# Table of density, formation energy and volume per atom for crystals that contain germanium

This exercise uses 11 crystals that contain germanium. Their density, formation energy and volume per atom come from calculations with LDA in Quantum ESPRESSO. Unlike the other values, the mean atomic mass follows directly from the formula.

```
crystal    structure  density (g/cm³)  mean atomic mass (u)  formation energy (eV/atom)  volume per atom (Å³)
Si2GeSnC2       P3m1            5.008                  45.3                       0.383                15.007
GePbO4        Pmn2_1            8.374                  57.3                      −1.507                11.363
MnFeGe2       P6/mmm            7.800                  64.0                      −0.175                13.627
Ge7C            P3m1            5.543                  65.1                       0.348                19.488
Fe2Ge3         P-4c2            8.494                  65.9                      −0.270                12.886
NbCrGe          P3m1            8.034                  72.5                       0.227                14.987
W2MoSi5Ge         C2            9.383                  75.2                      −0.356                13.306
Ge9Sn            R3m            5.502                  77.2                       0.027                23.310
SrPdGe3         I4mm            6.967                  82.4                      −0.633                19.636
GeSb2Se4       I-4m2            6.042                  90.3                      −0.159                24.814
WMoSiGe         Pmm2           10.645                  95.1                      −0.116                14.839
```

The volume per atom ranges from 11.363 Å³ for GePbO4 to 24.814 Å³ for GeSb2Se4. The volume per atom and the density mostly move in opposite ways. A crystal with a larger volume per atom usually has a lower density. The trend fails for GeSb2Se4 and Si2GeSnC2. Their volume per atom values are 24.814 Å³ and 15.007 Å³. Their density values are 6.042 g/cm³ and 5.008 g/cm³. The density of GeSb2Se4 is higher, although its volume per atom is larger. GeSb2Se4 takes up more volume per atom than Si2GeSnC2, yet it is denser. The reason is the mean atomic mass, which is 90.3 u for GeSb2Se4 and 45.3 u for Si2GeSnC2. Since density is this mass divided by the volume per atom, the heavier atoms decide the result. The tendency fails for WMoSiGe and GePbO4 too. For WMoSiGe, the volume per atom is 14.839 Å³. For GePbO4, it is 11.363 Å³. So WMoSiGe has the larger volume per atom. But the density of WMoSiGe is 10.645 g/cm³, and that of GePbO4 is 8.374 g/cm³. The density of WMoSiGe is therefore higher. Density equals mean atomic mass divided by volume per atom. For WMoSiGe the mean atomic mass is 95.1 u. For GePbO4 it is 57.3 u. This difference outweighs the larger volume per atom of WMoSiGe, and so WMoSiGe is denser. NbCrGe and WMoSiGe are almost alike in volume per atom, with 14.987 Å³ and 14.839 Å³. In density they are clearly apart, with 8.034 g/cm³ and 10.645 g/cm³.